Listed below are 7 crystals of space group P3_121 with their minimum direct gap and Young's modulus, each worked out in VASP with r2SCAN.

```
crystal  minimum direct gap (eV)  Young's modulus (GPa)
S                          2.710                     16
Te                         0.517                     28
GeS2                       2.348                     42
GeO2                       4.149                     65
HgSe                       1.294                     26
HgTe                       1.054                     24
CdTe                       0.710                     48
```

For these crystals, the minimum direct gap and the Young's modulus appear to vary independently of each other. The Young's modulus ranges from 16 GPa for S up to 65 GPa for GeO2.